Each of the 8 crystals that contain lutetium in the table was calculated with SevenNet-l3i5+D3(BJ) using SevenNet 0.13.0, and the columns give their transverse speed of sound, elastic constant C13 and Poisson's ratio.

```json
[
  {"crystal": "LaLuAl2O6", "structure": "P4/mmm", "transverse speed of sound (km/s)": 3.936, "C13 (GPa)": 138, "Poisson's ratio": 0.264},
  {"crystal": "LuAlGa2S6", "structure": "R3", "transverse speed of sound (km/s)": 2.429, "C13 (GPa)": 56, "Poisson's ratio": 0.357},
  {"crystal": "LuScO3", "structure": "R-3c", "transverse speed of sound (km/s)": 2.448, "C13 (GPa)": 72, "Poisson's ratio": 0.365},
  {"crystal": "LuScO3", "structure": "R3m", "transverse speed of sound (km/s)": 2.989, "C13 (GPa)": 114, "Poisson's ratio": 0.333},
  {"crystal": "LuNbSi2O8", "structure": "I-4m2", "transverse speed of sound (km/s)": 4.020, "C13 (GPa)": 149, "Poisson's ratio": 0.320},
  {"crystal": "LuYO3", "structure": "P3m1", "transverse speed of sound (km/s)": 2.326, "C13 (GPa)": 100, "Poisson's ratio": 0.368},
  {"crystal": "LuScNi2Sb2", "structure": "R3m", "transverse speed of sound (km/s)": 2.215, "C13 (GPa)": 98, "Poisson's ratio": 0.347},
  {"crystal": "LuScAl2O6", "structure": "P-3m1", "transverse speed of sound (km/s)": 4.067, "C13 (GPa)": 148, "Poisson's ratio": 0.292}
]
```

- Crystals with a higher transverse speed of sound tend to have a higher elastic constant C13 as well, although the trend is not without exceptions.
- LuAlGa2S6 and LuScNi2Sb2 show that the rule can fail. The transverse speed of sound is higher for LuAlGa2S6 (2.429 km/s) than for LuScNi2Sb2 (2.215 km/s), whereas the elastic constant C13 is lower for LuAlGa2S6 (56 GPa) than for LuScNi2Sb2 (98 GPa).
- The highest elastic constant C13 in the table belongs to LuNbSi2O8 (149 GPa), the lowest to LuAlGa2S6 (56 GPa).